We calculated the electron affinity and band gap of 18 films with (100) faces with LDA in VASP. The table collects the results. Prior to these calculations, the structures were relaxed with HSE06.

| crystal | crystal structure | film | electron affinity (eV) | band gap (eV) |
|---|---|---|---|---|
| SrO2(100) | Cmcm | 12.9 Å | 1.94 | 2.356 |
| LaZnPO(100) | P4/nmm | 12.0 Å | 3.01 | 1.035 |
| TeO2(100) | P4_12_12 | 7.3 Å | 3.03 | 3.038 |
| K2S3(100) | Cmc2_1 | 14.3 Å | 3.54 | 1.277 |
| SrS3(100) | Aea2 | 16.9 Å | 3.61 | 0.988 |
| Sr2ZnCu2S2O2(100) | I4/mmm | 6.0 Å | 3.89 | 0.243 |
| Cu2SiS3(100) | Cmc2_1 | 5.4 Å | 3.91 | 1.538 |
| Al2AsP(100) | Pmn2_1 | 3.9 Å | 3.97 | 2.038 |
| HfO2(100) | P2_1/c | 5.0 Å | 4.09 | 3.564 |
| Zn4BeTe2Se3(100) | Imm2 | 6.1 Å | 4.10 | 1.416 |
| SrAlGaSe4(100) | P4/nbm | 15.3 Å | 4.33 | 1.909 |
| Zn2GaNO2(100) | Cmc2_1 | 9.6 Å | 4.47 | 1.438 |
| AlCu2BS4(100) | I-4 | 7.6 Å | 4.53 | 1.153 |
| Zn3Hg2Se5(100) | Imm2 | 6.2 Å | 4.57 | 1.194 |
| Ag3AsS4(100) | Pmn2_1 | 7.7 Å | 4.60 | 1.443 |
| Ag2SiSe3(100) | Cmc2_1 | 18.0 Å | 4.69 | 0.848 |
| Ag2SnSeS2(100) | Cmc2_1 | 18.3 Å | 4.96 | 0.532 |
| ZnGeO3(100) | Pnma | 10.1 Å | 5.30 | 1.649 |

Across the table, the band gap gives no clear indication of the electron affinity. For the 3 crystals that contain silver, the mean electron affinity is 4.75 eV, compared with 3.89 eV for the rest.